Below are electron affinity, ionisation energy, mean nearest-neighbour distance and band gap for 7 films with (11-20) faces that contain nitrogen, as obtained from calculations with PBEsol in VASP.

| crystal | crystal structure | film | electron affinity (eV) | ionisation energy (eV) | mean nearest-neighbour distance (Å) | band gap (eV) |
|---|---|---|---|---|---|---|
| ZnSiN2(11-20) | R-3m | 7.1 Å | 4.344 | 4.609 | 1.90 | 0.27 |
| Sc2AlGaN4(11-20) | P3m1 | 6.6 Å | 2.330 | 4.562 | 1.92 | 2.23 |
| Ga3AlN4(11-20) | P3m1 | 6.3 Å | 3.894 | 5.923 | 1.86 | 2.03 |
| GaBSbN(11-20) | R3m | 3.5 Å | 3.531 | 4.904 | 1.73 | 1.37 |
| ZnGeN2(11-20) | P3m1 | 4.8 Å | 5.085 | 5.638 | 1.83 | 0.55 |
| ScInN2(11-20) | P3m1 | 3.5 Å | 2.974 | 4.538 | 2.02 | 1.56 |
| GdY2N3(11-20) | P-3m1 | 6.9 Å | 1.921 | 2.601 | 2.22 | 0.68 |

Mean nearest-neighbour distance and ionisation energy tend to move in opposite directions here. Crystals with a larger mean nearest-neighbour distance mostly show a lower ionisation energy. The tendency does not hold for Ga3AlN4(11-20) compared with GaBSbN(11-20). With mean nearest-neighbour distance values of 1.86 Å and 1.73 Å, their ionisation energies are 5.923 eV and 4.904 eV, so the ionisation energy of Ga3AlN4(11-20) is higher. The ionisation energy ranges from 2.601 eV for GdY2N3(11-20) to 5.923 eV for Ga3AlN4(11-20).